For 8 crystals that contain thorium, volume per atom, electronic permittivity and formation energy were calculated with r2SCAN using the unnamed code. The results are listed below.

| crystal | structure | volume per atom (Å³) | electronic relative permittivity | formation energy (eV/atom) |
|---|---|---|---|---|
| ThTi2O6 | C2/m | 12.89 | 5.05 | -3.6211 |
| ThPbI6 | P-31c | 46.35 | 4.96 | -1.3340 |
| ThPbI5Br | Cc | 45.04 | 4.77 | -1.4023 |
| ThZrTiO6 | Cm | 13.82 | 4.58 | -3.7107 |
| ThPbI2Br4 | Cc | 40.60 | 4.25 | -1.6154 |
| ThZr2O6 | C2/m | 14.71 | 4.17 | -3.8261 |
| Th2Pb2IBr11 | P1 | 38.25 | 4.03 | -1.7227 |
| ThPbBr6 | P-31c | 37.43 | 3.95 | -1.7599 |

Crystals with a larger volume per atom mostly have a higher formation energy as well. ThZr2O6 and ThTi2O6 run against this tendency. ThZr2O6 has the larger volume per atom, 14.71 Å³ against 12.89 Å³, yet its formation energy is lower: -3.8261 eV/atom against -3.6211 eV/atom. The 5 crystals that contain lead have a mean volume per atom of 41.53 Å³. The others average 13.81 Å³.